# Calculated surface energy and density of states near the Fermi level for films that contain titanium

The table below lists surface energy and density of states near the Fermi level for 14 films that contain titanium, all calculated with LDA in GPAW.

```
crystal         crystal structure    film  surface energy (J/m²)  DOS within 0.2 eV of the Fermi level (states/eV per atom)
TiNbO4(100)                  Cmmm   9.9 Å                    1.2                                                      0.452
Ti2InAg(110)                 P4mm   7.0 Å                    1.5                                                      1.448
HfTiSi3Ge(100)                 C2   8.6 Å                    1.9                                                      0.485
TiCu(110)                  P4/mmm   3.7 Å                    2.0                                                      1.536
TiSi2(001)                   Fddd   4.2 Å                    2.1                                                      0.758
TiS(11-20)                WC type   9.6 Å                    2.2                                                      0.951
TiMoSi2(010)               P2_1/m   4.0 Å                    2.2                                                      0.747
ZrTiSi4(010)                 Amm2   7.1 Å                    2.2                                                      0.658
Ti2N(001)                I4_1/amd   8.7 Å                    2.3                                                      0.546
TiTaWMo(010)                 Cmm2   9.1 Å                    2.8                                                      1.131
TiRu(110)               CsCl type  12.8 Å                    3.0                                                      0.617
ZrTiN2(10-10)                R-3m   4.5 Å                    3.2                                                      0.545
TiWCN(11-20)                 P3m1   7.2 Å                    3.5                                                      0.563
TiB(001)                     Pnma   9.0 Å                    3.5                                                      0.740
```

The highest density of states near the Fermi level in the table belongs to TiCu(110) at 1.536 states/eV per atom, and the lowest to TiNbO4(100) at 0.452 states/eV per atom. Comparing density of states near the Fermi level with surface energy across the table, I don't see a clear pattern. TiMoSi2(010) and TiB(001) have nearly the same density of states near the Fermi level (0.747 states/eV per atom and 0.740 states/eV per atom), yet their surface energy differs clearly, 2.2 J/m² against 3.5 J/m².